I ran SevenNet-l3i5 calculations in SevenNet 0.13.0 for 10 point defects in crystals that contain germanium, and the table collects their maximum shift of a host atom, outward shift of the neighbours and defect formation energy.

```
crystal     crystal structure                                                defect  max. shift of a host atom (Å)  mean outward shift of neighbours (Å)  defect formation energy (eV)
Si5GeN8                  R-3m     Ge-on-Si antisite (4-fold site), cell of 28 atoms                          0.082                                   0.1                         2.175
TiGeSb                 P4/nmm                          Sb vacancy, cell of 23 atoms                          0.108                                   0.0                         1.934
SiGe3Sn2N8                 Pm            Sn vacancy (site 2 of 2), cell of 27 atoms                          0.264                                   0.0                         7.468
Si3Ge2                    R3m    Si-on-Ge antisite (next to 4 Ge), cell of 40 atoms                          0.059                                  -0.1                         0.004
LaNi2Ge2               I4/mmm                          Ni vacancy, cell of 24 atoms                          0.158                                  -0.1                         0.754
SiGe2                    P3m1            Si vacancy (site 1 of 2), cell of 23 atoms                          0.554                                  -0.3                         1.815
Si3Ge2Sn                 Imm2  Ge vacancy (next to 2 Ge and 2 Sn), cell of 29 atoms                          0.446                                  -0.4                         1.103
Si3Ge2C                  P3m1      C-on-Ge antisite (site 2 of 2), cell of 24 atoms                          0.450                                  -0.4                        -0.114
Ge7C                    P-43m           Ge vacancy (next to 4 Ge), cell of 31 atoms                          0.536                                  -0.4                         0.670
Si4Ge5Sn                   Cm            Ge vacancy (site 3 of 5), cell of 29 atoms                          1.905                                  -0.5                         1.487
```

Maximum shift of a host atom ranges from 0.059 Å for the Si-on-Ge antisite in Si3Ge2 up to 1.905 Å for the Ge vacancy in Si4Ge5Sn. On the whole, outward shift of the neighbours falls as maximum shift of a host atom rises in this table, with some exceptions. The Sb vacancy in TiGeSb does not fit the trend. Compared with the Si-on-Ge antisite in Si3Ge2, its maximum shift of a host atom is larger (0.108 Å against 0.059 Å), while its outward shift of the neighbours is larger (0.0 Å against -0.1 Å). Of the entries, 3 contain tin. Their mean maximum shift of a host atom is 0.872 Å, while the other crystals come to 0.278 Å.